We calculated the shear modulus and lattice parameter a of 15 crystals of space group Fm-3m that contain oxygen with MACE-MPA-0+D3(BJ) in MACE. The results are collected in the table below.

| crystal | shear modulus (GPa) | a (Å) |
|---|---|---|
| Ba2LaSbO6 | 55.01 | 8.685 |
| Ba2TaBiO6 | 51.61 | 8.656 |
| Sr2ZrPdO6 | 67.85 | 8.099 |
| Ba2ZrTiO6 | 94.20 | 8.234 |
| Ca6SiGeO2 | 46.87 | 9.430 |
| SrMgTi2O6 | 98.38 | 7.744 |
| Sr2ScNbO6 | 90.00 | 8.142 |
| SrTi2SnO6 | 102.11 | 7.843 |
| BaSrZr2O6 | 90.05 | 8.408 |
| HfTiPb2O6 | 71.56 | 8.081 |
| Ba2YbSbO6 | 54.50 | 8.493 |
| Sr2LuFeO6 | 67.80 | 8.038 |
| BaCaTi2O6 | 112.12 | 7.880 |
| Ba2TiSiO6 | 123.67 | 7.793 |
| Ba2TiPbO6 | 76.96 | 8.307 |

The table shows a tendency for the lattice parameter a to decrease as the shear modulus increases. Some crystals do not fit this tendency. BaSrZr2O6 and Sr2LuFeO6 do not follow this tendency. BaSrZr2O6 has the higher shear modulus (90.05 GPa against 67.80 GPa), but its lattice parameter a is larger (8.408 Å against 8.038 Å). The largest lattice parameter a in the table belongs to Ca6SiGeO2 (9.430 Å), and the smallest to SrMgTi2O6 (7.744 Å). The 7 crystals that contain titanium have a mean lattice parameter a of 7.983 Å. The mean for the other crystals is 8.494 Å.